Fermi velocity and Drude plasma energy across crystals that contain titanium, computed values

This report covers 10 crystals that contain titanium. Their Fermi velocity and Drude plasma energy were obtained from PBEsol calculations carried out with VASP. We list the mean atomic mass as well, but it is fixed by the formula and not computed in these runs.

| crystal | structure | mean Fermi velocity (×10⁵ m/s) | Drude plasma energy (eV) | mean atomic mass (u) |
|---|---|---|---|---|
| Ti2RuMo | P4/mmm | 5.3 | 6.77 | 73 |
| TiGe | rock salt | 3.6 | 2.45 | 60 |
| TiW3 | Cmmm | 4.7 | 6.56 | 150 |
| TiTaMo2 | P4/mmm | 4.6 | 7.81 | 105 |
| TiNb | CsCl type | 4.0 | 7.88 | 70 |
| Ti2CuRh | P4mm | 2.6 | 3.62 | 66 |
| Ti2S | CdI2 type | 2.2 | 2.22 | 43 |
| TiAl2W | Cmmm | 4.2 | 4.81 | 71 |
| LiTiSe2 | P-3m1 | 3.5 | 3.54 | 53 |
| TiMo3 | R-3m | 5.5 | 7.22 | 84 |

TiNb has the highest Drude plasma energy in the table, at 7.88 eV, and Ti2S has the lowest Drude plasma energy, at 2.22 eV. The Drude plasma energy and the mean atomic mass broadly move together here. Where the Drude plasma energy is higher, the mean atomic mass is mostly higher too. The tendency does not hold for TiNb and TiW3. The Drude plasma energy of TiNb is higher, 7.88 eV compared with 6.56 eV, but its mean atomic mass, 70 u, is lower than that of TiW3, 150 u. For the 3 crystals that contain molybdenum, the Drude plasma energy averages 7.27 eV, compared with 4.44 eV for all the others.